## Crystals that contain iridium compared by formation energy and density of states near the Fermi level

None of the numbers in this table were measured. They are the formation energy and density of states near the Fermi level of 18 crystals that contain iridium, computed with PBE in CP2K. One column is different in kind: the mean atomic mass is simply worked out from the formula of each crystal.

| crystal | formation energy (eV/atom) | DOS within 0.2 eV of the Fermi level (states/eV per atom) | mean atomic mass (u) |
|---|---|---|---|
| IrRuGe (P4/nmm) | 0.1492 | 1.41 | 121.97 |
| MnIr (P4/mmm) | −0.2654 | 1.02 | 123.58 |
| Ir4SiGe (R-3m) | −0.1490 | 0.90 | 144.93 |
| IrRu5 (P-6m2) | −0.0197 | 0.85 | 116.26 |
| IrTeSe (Pmn2_1) | −0.1402 | 0.82 | 132.93 |
| MgMn2Ir (Ama2) | 0.0190 | 0.81 | 81.60 |
| AlPt2Ir2As (P4mm) | −0.1742 | 0.70 | 146.08 |
| TiAl3Ir2 (P-3m1) | −0.4350 | 0.63 | 85.54 |
| NiIrGe (P6_3/mmc) | −0.0715 | 0.61 | 107.85 |
| Sr2IrS2O2 (I4/mmm) | −1.5446 | 0.53 | 66.23 |
| IrO2 (fluorite) | −0.3881 | 0.46 | 74.74 |
| Ti2PtIrSi4 (Pm) | −0.5196 | 0.46 | 74.42 |
| Al5CoIr (Cm) | −0.3193 | 0.45 | 55.15 |
| YCoIrSi2 (I-4m2) | −0.9273 | 0.43 | 79.25 |
| HfIrSi2 (Pmn2_1) | −0.6584 | 0.39 | 106.72 |
| Hf2Pt3Ir3B2 (P4mm) | −0.6375 | 0.39 | 154.05 |
| PtIr3Si3Ge (Pm) | −0.5848 | 0.28 | 116.08 |
| Ir2MoB4 (Immm) | −0.1949 | 0.26 | 74.80 |

The formation energy ranges from −1.5446 eV/atom for Sr2IrS2O2 up to 0.1492 eV/atom for IrRuGe. Crystals with a higher formation energy tend to have a higher density of states near the Fermi level as well. One exception is Ir2MoB4. Its formation energy of −0.1949 eV/atom is higher than the −1.5446 eV/atom of Sr2IrS2O2, but its density of states near the Fermi level, at 0.26 states/eV per atom, is lower than that of Sr2IrS2O2, at 0.53 states/eV per atom. Likewise, when NiIrGe is compared with MnIr, the formation energy is higher for NiIrGe (−0.0715 eV/atom, against −0.2654 eV/atom for MnIr), but the density of states near the Fermi level of NiIrGe is lower than that of MnIr, with 0.61 states/eV per atom against 1.02 states/eV per atom.